This table collects calculated values of distance to the site's neighbours and change in volume per atom for 20 point defects in crystals that contain tin. The calculations used PBE+D3(BJ) as implemented in VASP 6.6.1.

| crystal | crystal structure | defect | mean distance to neighbours (Å) | change in volume (%) |
|---|---|---|---|---|
| ZrTiSn2S8 | P3m1 | Ga-doped, cell of 36 atoms | 2.4731 | -2.32 |
| Ti2Sn3Se5S5 | P3m1 | 16.7% Sb | 2.7332 | -0.05 |
| NbSn2S6 | P-3m1 | 12.5% In | 2.5842 | -0.53 |
| TiSn3SeS7 | P3m1 | Bi-doped, cell of 36 atoms | 2.7113 | 0.76 |
| ZrSnTeS3 | P3m1 | Al-doped, cell of 36 atoms | 2.4675 | -2.55 |
| ZnSn2O3 | P2_1/m | Au-doped, cell of 24 atoms | 2.5658 | -3.99 |
| Sn5Se3S7 | P3m1 | 4.76% As | 2.6992 | -1.08 |
| PtSnTe4 | P2/m | Bi-doped, cell of 24 atoms | 3.0684 | 1.12 |
| GeSnSe4 | P-3m1 | Ga-doped, cell of 24 atoms | 2.6234 | -1.81 |
| ZrSnSe2S2 | P3m1 | Nb-doped, cell of 24 atoms | 2.5554 | -0.27 |
| TiSnTe2S2 | P3m1 | Cl-doped, cell of 24 atoms | 2.8104 | 1.53 |
| ReMoSn2S8 | Pmm2 | Zr-doped, cell of 24 atoms | 2.5789 | -1.89 |
| SnS2 | CdI2 type | In-doped, cell of 27 atoms | 2.6257 | -2.13 |
| HfSnTeSe3 | P3m1 | 3.7% Cl | 2.8203 | 0.29 |
| PtSnS4 | P-3m1 | Sb-doped, +2% biaxial strain in the (0001) plane, cell of 24 atoms | 2.6399 | -0.18 |
| HfSnS4 | C2/m | 25% Al | 2.4537 | -3.72 |
| ZrSnTe4 | P-3m1 | 6.25% Bi | 3.0787 | -0.70 |
| HfSnSe2S2 | P3m1 | 25% Sb | 3.0352 | 1.23 |
| GeSn4Se5S5 | P3m1 | 20% Cl | 2.8362 | 1.60 |
| SnTeS | P3m1 | N-doped, cell of 24 atoms | 2.1964 | -4.21 |

At 1.60 %, the change in volume per atom of GeSn4Se5S5 with 20% Cl is the largest in the table. At the other end stands N-doped SnTeS, with -4.21 %. The change in volume per atom and the distance to the site's neighbours mostly rise together in this table. The tendency does not hold for Bi-doped TiSn3SeS7 and ZrSnTe4 with 6.25% Bi. Although the change in volume per atom is larger for Bi-doped TiSn3SeS7, at 0.76 % compared with -0.70 %, its distance to the site's neighbours of 2.7113 Å is smaller than the 3.0787 Å of ZrSnTe4 with 6.25% Bi. For the 8 crystals that contain selenium, the mean change in volume per atom is 0.08 %. It is -1.63 % for all other crystals.